The longitudinal speed of sound, mean nearest-neighbour distance and elastic constant C33 of 7 crystals of four elements were calculated with PET-OMAD-S in UPET 0.3.1, and the results are collected in the following table.

| crystal | structure | longitudinal speed of sound (km/s) | mean nearest-neighbour distance (Å) | C33 (GPa) |
|---|---|---|---|---|
| NaMg2AlTe4 | I-42m | 3.4 | 2.7126 | 32.28 |
| ZnGaInTe4 | I-4 | 3.2 | 2.6674 | 48.15 |
| CdHgTeS | R3m | 3.1 | 2.6081 | 81.25 |
| Ga3InSb3As | P3m1 | 3.8 | 2.6040 | 102.56 |
| Ga4SbAsP2 | I-42m | 4.9 | 2.4226 | 101.77 |
| Ga4SbPN2 | I-42m | 5.4 | 2.1498 | 153.31 |
| SrHfB4C4 | P4/m | 7.6 | 1.7442 | 218.55 |

NaMg2AlTe4 and SrHfB4C4 mark the two ends of the mean nearest-neighbour distance range, at 2.7126 Å and 1.7442 Å respectively. Elastic constant C33 and mean nearest-neighbour distance are negatively correlated in this set: crystals whose elastic constant C33 is higher mostly have a smaller mean nearest-neighbour distance. This does not apply to every pair. Ga3InSb3As has a higher elastic constant C33 than Ga4SbAsP2 (102.56 GPa and 101.77 GPa) and nevertheless a larger mean nearest-neighbour distance (2.6040 Å and 2.4226 Å).